Below you find the band gaps of 11 crystals that contain niobium. None of these values were measured. They were calculated with HSE06@PBE in GPAW. Keep in mind how the structures were prepared. They were relaxed earlier with PBE. One column is different from the others. The mean atomic mass comes from the formula, not from the calculations.

```
crystal     structure  band gap (eV)  mean atomic mass (u)
NbBiO4         Pmn2_1           4.81                    61
CsNbO3            R3m           5.12                    55
TaNbO5         Pmn2_1           4.07                    51
TaNbO5           C2/m           3.66                    51
KNaTaNbO6       F-43m           3.67                    43
KNaNbSbO6        Pmmm           3.18                    37
KLiNb2O6          R32           3.72                    33
LiNbGeO5         Pnma           5.53                    32
Na6TaNbO16         C2           5.00                    28
Li2NbAsO6         R-3           4.08                    28
Li16Nb2N8O        R-3           4.58                    16
```

The band gap is largest for LiNbGeO5. Its value is 5.53 eV. The band gap is smallest for KNaNbSbO6. Its value is 3.18 eV. Does the mean atomic mass depend on the band gap here? The table gives no clear sign of it.